### Single layers: electron affinity and maximum atomic spin moment

The numbers below are calculated, not measured: electron affinity and maximum atomic spin moment for 10 single layers, obtained with HSE06 in VASP. Before these calculations, the structures had been relaxed with a different method, r2SCAN.

| crystal | electron affinity (eV) | max. spin moment of an atom (μB) |
|---|---|---|
| MnBr2 | 3.11 | 4.570 |
| Cr2IBr3Cl2 | 4.49 | 3.052 |
| CrPS4 | 4.26 | 3.022 |
| Cr2AsPS8 | 4.96 | 3.016 |
| CrAsS4 | 5.16 | 3.006 |
| CrClO | 4.26 | 2.911 |
| CoBr2 | 3.89 | 2.651 |
| NiBr2 | 3.98 | 1.592 |
| TiBr3 | 4.29 | 0.933 |
| CuF2 | 4.97 | 0.812 |

Sorting by maximum atomic spin moment doesn't put the electron affinity values in any recognisable order for this table.